The following values of net spin moment per atom, work function and density of states near the Fermi level for 6 films with (111) faces are calculated, not measured. The calculations used LDA as implemented in CP2K 2026.2. These calculations start from structures that had already been relaxed with PBEsol.

```
crystal     crystal structure    film  net moment per atom (μB)  work function (eV)  DOS within 0.2 eV of the Fermi level (states/eV per atom)
AlFe3(111)         Cu3Au type   6.2 Å                      1.77               4.922                                                        1.1
FeNi3(111)         Cu3Au type   4.0 Å                      1.20               5.139                                                        1.2
Fe3Ge(111)         Cu3Au type   4.1 Å                      1.78               4.631                                                        1.1
Fe3Ni(111)         Cu3Au type   6.0 Å                      2.20               4.828                                                        1.2
Co(111)                   fcc  12.0 Å                      1.67               4.937                                                        0.9
MnNi3(111)         Cu3Au type   8.1 Å                      1.33               4.926                                                        1.1
```

Crystals with a larger work function generally have a smaller net spin moment per atom, though not without exception. The tendency does not hold for Fe3Ni(111) and Fe3Ge(111). Although Fe3Ni(111) has a larger work function (4.828 eV, against 4.631 eV for Fe3Ge(111)), its net spin moment per atom of 2.20 μB is larger than the 1.78 μB of Fe3Ge(111). AlFe3(111) and MnNi3(111) have almost the same work function (4.922 eV and 4.926 eV) but clearly different values of net spin moment per atom (1.77 μB and 1.33 μB). In terms of net spin moment per atom, Fe3Ni(111) comes top with 2.20 μB and FeNi3(111) bottom with 1.20 μB.